This table lists 7 crystals of space group Imm2 that contain germanium together with their formation energy, lattice parameter c, mean nearest-neighbour distance and lattice parameter b, each computed with revTPSS as implemented in VASP 6.6.1.

```
crystal     formation energy (eV/atom)  c (Å)  mean nearest-neighbour distance (Å)  b (Å)
Ti3VSi4Ge4                     -0.4362  8.284                                2.626   9.13
VW3Si4Ge4                      -0.3235  8.000                                2.604   9.13
VMo3Si4Ge4                     -0.4565  8.025                                2.607   9.13
Zr2SiGeO8                      -2.6673  6.155                                1.872   6.56
Hf2SiGeO8                      -2.7376  6.083                                1.873   6.54
SiGeSn2O8                      -1.9246  6.033                                1.872   6.50
W2SiGeO8                       -1.8277  6.173                                1.853   6.27
```

Ti3VSi4Ge4 shows the largest lattice parameter c of the set (8.284 Å). At the other end lies SiGeSn2O8, with 6.033 Å. On the whole, the data show a positive tendency, with a higher formation energy mostly found alongside a larger lattice parameter c. Ti3VSi4Ge4 and VW3Si4Ge4 run counter to this tendency. The lattice parameter c of Ti3VSi4Ge4 (8.284 Å) exceeds that of VW3Si4Ge4 (8.000 Å), whereas the formation energy of Ti3VSi4Ge4 (-0.4362 eV/atom) is lower than that of VW3Si4Ge4 (-0.3235 eV/atom). Averaged over the 3 crystals that contain vanadium, the lattice parameter c is 8.103 Å. For the other crystals the mean is 6.111 Å.